### Values of lattice parameter a and band gap for crystals with the antifluorite structure

Here you'll find 7 crystals with the antifluorite structure. For each, the lattice parameter a and band gap were calculated with r2SCAN+D3(BJ) in GPAW 26.7.0.

| crystal | a (Å) | band gap (eV) |
|---|---|---|
| Rb2Te | 8.482 | 2.336 |
| K2Te | 8.096 | 2.671 |
| K2S | 7.320 | 2.847 |
| Mg2Sn | 6.715 | 0.256 |
| Rb2O | 6.709 | 1.884 |
| Be2Si | 5.259 | 0.000 |
| Li2O | 4.582 | 5.756 |

The lattice parameter a doesn't follow the band gap in any obvious pattern across this table. Li2O comes out on top for band gap with 5.756 eV, while Be2Si sits at the bottom with 0.000 eV.